On the band gap, electron affinity and ionisation energy of films that contain cadmium

The table below lists the band gap, electron affinity and ionisation energy of 14 films that contain cadmium. All values were calculated with r2SCAN using VASP. The structures used here had previously been relaxed with PBEsol.

```
crystal          crystal structure    film  band gap (eV)  electron affinity (eV)  ionisation energy (eV)
Rb2CdCl4(100)               I4/mmm   5.2 Å          4.257                   2.425                     6.7
MgCdSe2(110)                 I-42d  12.7 Å          2.442                   3.897                     6.3
CdS(110)               zinc blende  12.4 Å          1.971                   4.265                     6.2
Cd5SeS4(11-20)                 R3m   8.3 Å          2.052                   4.135                     6.2
Cd3Se2S(010)                  Imm2  12.7 Å          1.714                   4.362                     6.1
MgCdTeS(11-20)                 R3m   8.6 Å          2.340                   3.729                     6.1
ZnCd3Te4(010)                   Cm  11.3 Å          2.096                   3.453                     5.5
Cd2PCl(11-20)                  R3m   8.6 Å          1.340                   4.194                     5.5
Cd2PI(11-20)                   R3m   8.7 Å          1.777                   3.710                     5.5
CdTe(110)              zinc blende  11.4 Å          1.804                   3.666                     5.5
Cd2AsCl(11-20)                P3m1   6.6 Å          1.315                   4.128                     5.4
Mg2CdO3(100)                  C2/m  19.8 Å          2.285                   2.539                     4.8
CaCd2As2(11-20)              P-3m1   8.7 Å          0.826                   3.565                     4.4
CdPb3Te4(100)                 C2/m   7.3 Å          0.556                   3.747                     4.3
```

The band gap ranges from 0.556 eV for CdPb3Te4(100) to 4.257 eV for Rb2CdCl4(100). Crystals with a higher ionisation energy tend to have a larger band gap as well. An exception is provided by Cd3Se2S(010) and Mg2CdO3(100). The ionisation energy is higher for Cd3Se2S(010), at 6.1 eV compared with 4.8 eV, yet the band gap of Cd3Se2S(010) is smaller, at 1.714 eV compared with 2.285 eV.